Listed below are the band gap, ionisation energy, electron affinity and mean nearest-neighbour distance of 7 single layers. All values were calculated with r2SCAN+D3(BJ) using VASP 6.6.1.

```
crystal    band gap (eV)  ionisation energy (eV)  electron affinity (eV)  mean nearest-neighbour distance (Å)
Sb2Te3             0.935                    5.08                    4.15                                 3.03
BAs                0.982                    5.08                    4.10                                 1.94
WMoSe4             1.597                    5.43                    3.83                                 2.53
ZrHf2Se5S          0.990                    5.99                    5.00                                 2.62
CdI2               2.904                    6.64                    3.74                                 3.00
ZrHfSn2S8          1.670                    6.94                    5.27                                 2.54
GaInS3             2.665                    7.10                    4.44                                 2.33
```

Crystals with a larger band gap tend to have a higher ionisation energy as well. WMoSe4 does not follow this tendency. Compared with ZrHf2Se5S, it has the larger band gap (1.597 eV against 0.990 eV), but the lower ionisation energy (5.43 eV against 5.99 eV). Crystals that contain sulfur, 3 in number, have a mean ionisation energy of 6.68 eV. For the others the mean is 5.56 eV.